Log entry: density and volume per atom of crystals of space group P-6m2

For 6 crystals of space group P-6m2 we now have density and volume per atom, calculated at the PET-OMat-S level in UPET. They are all in the table.

| crystal | density (g/cm³) | volume per atom (Å³) |
|---|---|---|
| Y4Sb2S3 | 4.608 | 27.84 |
| Cu2BiBr | 8.203 | 21.05 |
| Mg2In3Ag3 | 7.074 | 21.03 |
| Ag4PtIr3 | 15.572 | 16.04 |
| Co2PdIrGe2 | 11.444 | 13.58 |
| FeCo | 8.951 | 10.65 |

Y4Sb2S3 comes out with the largest volume per atom, 27.84 Å³. The smallest volume per atom belongs to FeCo, at 10.65 Å³. In most cases the crystal with the larger volume per atom has the lower density. Compare Ag4PtIr3 with FeCo: volume per atom is 16.04 Å³ and 10.65 Å³, density is 15.572 g/cm³ and 8.951 g/cm³. So Ag4PtIr3 has the larger volume per atom but the higher density. Why is Ag4PtIr3 denser than FeCo when its volume per atom is larger? Its atoms weigh more on average, 150.4 u against 57.4 u, and density is simply mean atomic mass divided by volume per atom.